The table below lists density of states near the Fermi level and distance to the site's neighbours for 9 point defects in crystals that contain carbon, all calculated with LDA in the unnamed plane-wave code.

| crystal | crystal structure | defect | DOS within 0.4 eV of the Fermi level (states/eV per atom) | mean distance to neighbours (Å) |
|---|---|---|---|---|
| WSiC2 | P6_3mc | 25% Bi | 0.319 | 2.455 |
| Ta2Nb4C3 | Cm | Sn-doped, cell of 27 atoms | 0.415 | 2.414 |
| NbSiC2 | P6_3mc | P-doped, cell of 32 atoms | 0.401 | 2.344 |
| Nb2CN | P-6m2 | Cl-doped, cell of 48 atoms | 0.428 | 2.343 |
| TiTa3C3 | R3m | Sc-doped, cell of 28 atoms | 0.368 | 2.255 |
| TiTaNbC3 | P3m1 | Mo-doped, cell of 24 atoms | 0.343 | 2.182 |
| TaCr3CN3 | P3m1 | B-doped, cell of 32 atoms | 0.491 | 2.157 |
| VC | rock salt | 25% Ti | 0.470 | 2.064 |
| CuC2S2N2 | – | Fe-doped, sheet, cell of 35 atoms | 0.334 | 1.810 |

The largest distance to the site's neighbours in the table belongs to WSiC2 with 25% Bi (2.455 Å), the smallest to Fe-doped CuC2S2N2 (1.810 Å). In this table, the distance to the site's neighbours and the density of states near the Fermi level show no clear relation to each other. With distances to the site's neighbours of 2.182 Å and 2.157 Å, Mo-doped TiTaNbC3 and B-doped TaCr3CN3 are almost alike in this respect, yet their densities of states near the Fermi level differ clearly (0.343 states/eV per atom and 0.491 states/eV per atom). A mean distance to the site's neighbours of 2.103 Å holds for the 3 crystals that contain nitrogen, while the rest average 2.286 Å.